For 9 crystals of two elements, the mean nearest-neighbour distance and density of states at the Fermi level were calculated with r2SCAN in GPAW 26.7.0 and are given in the table.

| crystal | mean nearest-neighbour distance (Å) | DOS at the Fermi level (states/eV per atom) |
|---|---|---|
| MoC (WC type) | 2.192 | 0.19 |
| VMn (CsCl type) | 2.482 | 0.23 |
| KAu5 (P6/mmm) | 2.898 | 0.25 |
| NiSi (Pmmn) | 2.337 | 0.25 |
| CoSi2 (fluorite) | 2.309 | 0.32 |
| CdTe (rock salt) | 3.035 | 0.40 |
| BaAu5 (P6/mmm) | 2.933 | 0.52 |
| TaC (WC type) | 2.268 | 0.80 |
| RuSi2 (fluorite) | 2.446 | 0.81 |

The density of states at the Fermi level ranges from 0.19 states/eV per atom for MoC to 0.81 states/eV per atom for RuSi2. The table shows no clear relation between the mean nearest-neighbour distance and the density of states at the Fermi level.